### Films with (101) faces compared by surface energy and mean nearest-neighbour distance

For 7 films with (101) faces, the surface energy and mean nearest-neighbour distance below were computed with CHGNet 0.3.0 using the chgnet package.

| crystal | crystal structure | film | surface energy (J/m²) | mean nearest-neighbour distance (Å) |
|---|---|---|---|---|
| CuO(101) | P4_2/mmc | 10.1 Å | 0.48 | 1.897 |
| CaCo2As2(101) | I4/mmm | 11.0 Å | 0.80 | 2.433 |
| FeNi(101) | P4/mmm | 4.1 Å | 1.26 | 2.474 |
| BaCo2As2(101) | I4/mmm | 11.1 Å | 0.59 | 2.495 |
| KFe2As2(101) | I4/mmm | 7.2 Å | 0.56 | 2.545 |
| Hf3Si2(101) | P4/mbm | 9.6 Å | 1.60 | 2.632 |
| CrSb2(101) | I4/mcm | 4.3 Å | 0.36 | 2.892 |

The surface energy is highest for Hf3Si2(101), at 1.60 J/m², and lowest for CrSb2(101), at 0.36 J/m². No clear link between mean nearest-neighbour distance and surface energy appears in these values.